# Minimum optical phonon frequency and longitudinal speed of sound for a set of crystals of space group Pm that contain oxygen

The table below lists the minimum optical phonon frequency and longitudinal speed of sound of 20 crystals of space group Pm that contain oxygen, all calculated with MACE-MPA-0 in MACE 0.3.16.

| crystal | min. optical phonon at Γ (cm⁻¹) | longitudinal speed of sound (km/s) |
|---|---|---|
| TiSi2GeO8 | 151.80 | 9.7 |
| ZrSi2GeO8 | 144.86 | 9.1 |
| CuSiH2O4 | 134.26 | 6.1 |
| TiSi2SnO8 | 118.10 | 9.0 |
| HfSi2SnO8 | 109.11 | 7.7 |
| CdSnH2O4 | 99.49 | 5.3 |
| LuYSc2O6 | 86.62 | 6.4 |
| MgZn2CuO4 | 84.84 | 5.9 |
| Mg3CdO4 | 84.10 | 6.1 |
| La2LuScO6 | 78.35 | 4.8 |
| MgZnCu2O4 | 70.48 | 5.7 |
| Ba2Sc4ZrNbO12 | 70.45 | 6.5 |
| MgMn2CdO4 | 66.56 | 5.3 |
| ZnGa2In2CdO8 | 66.12 | 5.7 |
| MgCu7O8 | 41.05 | 5.1 |
| NaLiHf4Bi2O12 | 39.87 | 5.3 |
| Cs2Y2S3O | 37.08 | 4.0 |
| WPbO5 | 36.62 | 4.4 |
| Y2Tl2S3O | 34.31 | 3.0 |
| TiTaV2O8 | 23.15 | 6.3 |

Crystals with a higher minimum optical phonon frequency tend to have a higher longitudinal speed of sound as well. Not every pair follows the trend. Compare La2LuScO6 and TiTaV2O8: the minimum optical phonon frequency is 78.35 cm⁻¹ for La2LuScO6 and 23.15 cm⁻¹ for TiTaV2O8, while the longitudinal speed of sound is 4.8 km/s and 6.3 km/s, so here the longitudinal speed of sound is lower for the crystal whose minimum optical phonon frequency is higher. A mean minimum optical phonon frequency of 131.63 cm⁻¹ is found for the 5 crystals that contain silicon, against 61.27 cm⁻¹ for all the others.